We calculated the Poisson's ratio and shear modulus of 14 crystals of space group Cmcm. The method was SevenNet-l3i5. The program was SevenNet. The results are collected in the table below.

| crystal | Poisson's ratio | shear modulus (GPa) |
|---|---|---|
| CaIrS3 | 0.35 | 29.05 |
| YBiSeO2 | 0.38 | 20.51 |
| InCuAu | 0.43 | 13.85 |
| CaHf2O5 | 0.33 | 54.50 |
| Cu2S | 0.36 | 13.02 |
| FeCo3Ge | 0.39 | 50.27 |
| HfCo2SiGe | 0.38 | 46.58 |
| ZrSi | 0.27 | 62.31 |
| LuRe2SiC | 0.40 | 45.64 |
| MgGe2O5 | 0.30 | 72.94 |
| YAlGa | 0.36 | 21.94 |
| ThCdSe3 | 0.37 | 19.16 |
| Hf2ZnO5 | 0.34 | 53.61 |
| Sb3N5 | 0.30 | 67.96 |

There is a tendency in the table. Crystals with a higher Poisson's ratio generally show a lower shear modulus. It holds for most crystals, but not necessarily for all. Here is one exception. The Poisson's ratio of LuRe2SiC is 0.40, and that of Cu2S is 0.36. So LuRe2SiC has the higher Poisson's ratio. But the shear modulus of LuRe2SiC is higher: 45.64 GPa, compared with 13.02 GPa for Cu2S. The Poisson's ratio is highest for InCuAu. Its value is 0.43. The Poisson's ratio is lowest for ZrSi. Its value is 0.27.

Calculations like these cannot tell us whether every one of these crystals can be made. Some of them exist only on paper.